Computed values of volume per atom and minimum direct gap for crystals of space group Pnma

Calculated values of the volume per atom and minimum direct gap are given below for 11 crystals of space group Pnma. They were obtained with r2SCAN, using VASP 6.6.1.

```
crystal   volume per atom (Å³)  minimum direct gap (eV)
KPbBr3                    33.6                     3.80
Na2ZnBr4                  29.5                     4.50
NaCdSb                    26.9                     0.40
Ga2Se3                    25.9                     1.68
LaLuS3                    24.4                     2.66
PbHBrO                    19.2                     3.64
Li3NbO4                   11.5                     5.90
MgSnO3                    11.0                     3.01
MgTiO3                     9.8                     2.88
Li3PO4                     9.7                     6.79
ZnGeO3                     9.3                     2.67
```

At one end of the range lies Li3PO4, with a minimum direct gap of 6.79 eV, and at the other end lies NaCdSb, with a minimum direct gap of 0.40 eV. No clear relation between the minimum direct gap and the volume per atom can be discerned in this table. The crystals LaLuS3 and ZnGeO3 have nearly the same minimum direct gap (2.66 eV and 2.67 eV), yet their volumes per atom differ clearly (24.4 Å³ and 9.3 Å³).